Calculated band gaps for crystals that contain magnesium

The band gaps of 14 crystals that contain magnesium were calculated with PBE, using CP2K, and are given in the table. Relaxation of the structures was done earlier, with PBEsol. The mean atomic mass is fixed by the formula and is not a result of the runs.

| crystal | structure | band gap (eV) | mean atomic mass (u) |
|---|---|---|---|
| MgHfAg2Se4 | P-3m1 | 0.0 | 91.8 |
| LuYMgAl | F-43m | 0.0 | 78.8 |
| Mg3CdAg4 | Im-3m | 0.0 | 77.1 |
| MgCo6Ge6 | P6/mmm | 0.0 | 62.6 |
| MgCd3O4 | P3m1 | 0.1 | 53.2 |
| Mg4TeSeS2 | P3m1 | 1.4 | 46.0 |
| MgNi3C | Pm-3m | 0.0 | 42.5 |
| MgCo6Si6 | P6/mmm | 0.0 | 42.0 |
| MgZr2O5 | Cmcm | 4.5 | 35.8 |
| MgZnO2 | P-4m2 | 1.9 | 30.4 |
| Mg3Zn2O5 | R-3m | 2.8 | 28.4 |
| Mg6TeSeO12 | R-3 | 2.6 | 27.2 |
| Mg2OsH6 | Fm-3m | 3.4 | 27.2 |
| Mg3SeO6 | R-3 | 2.5 | 24.8 |

Band gap averages 2.4 eV over the 6 crystals that contain oxygen and 0.6 eV over the remaining ones. A larger band gap generally goes with a lower mean atomic mass here, though not in every case. Compare MgZr2O5 and Mg3SeO6. MgZr2O5 has a larger band gap (4.5 eV vs 2.5 eV), but its mean atomic mass is higher: 35.8 u vs 24.8 u.